Computed work function, mean nearest-neighbour distance, density of states near the Fermi level and surface energy for films with (110) faces that contain palladium

For 9 films with (110) faces that contain palladium, the work function, mean nearest-neighbour distance, density of states near the Fermi level and surface energy were obtained from PBEsol calculations in the unnamed plane-wave code and are collected in the following table.

| crystal | crystal structure | film | work function (eV) | mean nearest-neighbour distance (Å) | DOS within 0.2 eV of the Fermi level (states/eV per atom) | surface energy (J/m²) |
|---|---|---|---|---|---|---|
| PdPt2(110) | I4/mmm | 9.8 Å | 5.57 | 2.719 | 1.8 | 2.147 |
| Pd(110) | fcc | 16.4 Å | 4.97 | 2.703 | 2.2 | 2.099 |
| NiPd(110) | P4/mmm | 5.6 Å | 5.06 | 2.538 | 1.7 | 2.115 |
| AlPd(110) | P2_13 | 13.7 Å | 4.58 | 2.525 | 0.4 | 1.950 |
| CoNiPd2(110) | Pmm2 | 10.6 Å | 5.15 | 2.474 | 1.2 | 1.859 |
| Ni3Pd(110) | Pmmm | 8.3 Å | 5.20 | 2.440 | 1.7 | 1.999 |
| PdAsSe(110) | P2_13 | 12.9 Å | 5.06 | 2.438 | 0.4 | 0.868 |
| PdSe2(110) | Pa-3 | 6.7 Å | 5.00 | 2.409 | 0.6 | 0.677 |
| MnFePdSi(110) | F-43m | 4.1 Å | 4.61 | 2.400 | 0.9 | 1.814 |

In most cases, the surface energy is higher where the density of states near the Fermi level is higher. Contrary to this tendency, MnFePdSi(110) has a higher density of states near the Fermi level than AlPd(110) (0.9 states/eV per atom against 0.4 states/eV per atom), while its surface energy is lower (1.814 J/m² against 1.950 J/m²).